Elastic constant C13, longitudinal speed of sound, Poisson's ratio and mean nearest-neighbour distance across crystals that contain nitrogen

For 7 crystals that contain nitrogen, I give the elastic constant C13, longitudinal speed of sound, Poisson's ratio and mean nearest-neighbour distance below. These are calculated values, obtained with PBE as implemented in VASP 6.6.1.

| crystal | C13 (GPa) | longitudinal speed of sound (km/s) | Poisson's ratio | mean nearest-neighbour distance (Å) |
|---|---|---|---|---|
| Sc5AlN6 (P31m) | 103 | 8.401 | 0.3121 | 2.062 |
| Ti2MoN3 (P-3m1) | 232 | 8.600 | 0.2884 | 2.126 |
| InBPN (R3m) | 56 | 6.660 | 0.2539 | 1.823 |
| Al5GaN6 (R3) | 94 | 9.712 | 0.2432 | 1.906 |
| YSc2InN4 (P4mm) | 110 | 7.450 | 0.2283 | 2.247 |
| YSc2InN4 (I-4m2) | 109 | 7.612 | 0.2247 | 2.264 |
| YSc4N5 (I4/m) | 98 | 9.047 | 0.1949 | 2.234 |

Crystals with a higher elastic constant C13 mostly have a larger mean nearest-neighbour distance as well, though not in every case. Ti2MoN3 and YSc2InN4 (I-4m2) do not fit the tendency. With 232 GPa against 109 GPa, Ti2MoN3 has the higher elastic constant C13, while its mean nearest-neighbour distance of 2.126 Å is smaller than the 2.264 Å of YSc2InN4 (I-4m2). Of all entries, Ti2MoN3 shows the highest elastic constant C13, 232 GPa. At the other end is InBPN, with 56 GPa.